Product of resistivity and mean free path and density of states near the Fermi level across crystals that contain nickel

I ran r2SCAN calculations in the unnamed code for 9 crystals that contain nickel. The table gives their product of resistivity and mean free path and density of states near the Fermi level.

<table>
<tr><th>crystal</th><th>resistivity × mean free path (×10⁻¹⁶ Ω m²)</th><th>DOS within 0.2 eV of the Fermi level (states/eV per atom)</th></tr>
<tr><td>VAlNi2 (Heusler)</td><td>11.24</td><td>0.830</td></tr>
<tr><td>CaNi2P2 (I4/mmm)</td><td>12.37</td><td>0.420</td></tr>
<tr><td>Ga3Ni2 (P-3m1)</td><td>13.21</td><td>0.252</td></tr>
<tr><td>In2Ni3Ag (P6/mmm)</td><td>9.68</td><td>0.759</td></tr>
<tr><td>NiRuSi4 (P4/mmm)</td><td>12.87</td><td>0.345</td></tr>
<tr><td>Mg2Ni3B (R-3m)</td><td>13.40</td><td>0.442</td></tr>
<tr><td>NiAuPdSn (P3m1)</td><td>12.50</td><td>0.456</td></tr>
<tr><td>CoNiMo2 (Pmmm)</td><td>8.57</td><td>0.747</td></tr>
<tr><td>Al3NiCuRu (Amm2)</td><td>11.11</td><td>0.497</td></tr>
</table>

The density of states near the Fermi level ranges from 0.252 states/eV per atom for Ga3Ni2 to 0.830 states/eV per atom for VAlNi2. Crystals with a higher density of states near the Fermi level mostly have a smaller product of resistivity and mean free path. It is a tendency, not a strict rule. VAlNi2 is one case that doesn't fit. Its density of states near the Fermi level of 0.830 states/eV per atom is higher than the 0.747 states/eV per atom of CoNiMo2. Its product of resistivity and mean free path of 11.24 ×10⁻¹⁶ Ω m² is larger than the 8.57 ×10⁻¹⁶ Ω m² of CoNiMo2.